### Fermi velocity and density of states near the Fermi level in crystals that contain indium

Here we collect the Fermi velocity and density of states near the Fermi level of 8 crystals that contain indium. The values come from calculations with LAK, run in VASP 6.6.1. The geometries come from an earlier relaxation with PBEsol. The column for mean atomic mass does not come from the calculations. It is taken from the formula.

| crystal | mean Fermi velocity (×10⁵ m/s) | DOS within 0.2 eV of the Fermi level (states/eV per atom) | mean atomic mass (u) |
|---|---|---|---|
| InAuSe2 (P3m1) | 3.926 | 0.16 | 117.4 |
| GaInSb2 (R-3m) | 9.227 | 0.53 | 107.0 |
| InPd2Ge (C222) | 6.376 | 0.44 | 100.1 |
| InCuAgRh (Pmmm) | 7.347 | 0.22 | 97.3 |
| InNiPd2 (F-43m) | 5.653 | 0.46 | 96.6 |
| InAlSb2 (P-6m2) | 5.631 | 0.64 | 96.3 |
| InBSb2 (P3m1) | 4.688 | 0.20 | 92.3 |
| In2AsN (R3m) | 3.597 | 0.15 | 79.6 |

Crystals with a higher density of states near the Fermi level mostly have a higher Fermi velocity as well. InAlSb2 and InCuAgRh go against this trend. InAlSb2 has the higher density of states near the Fermi level of the two, 0.64 states/eV per atom against 0.22 states/eV per atom. Yet its Fermi velocity is lower: 5.631 ×10⁵ m/s against 7.347 ×10⁵ m/s.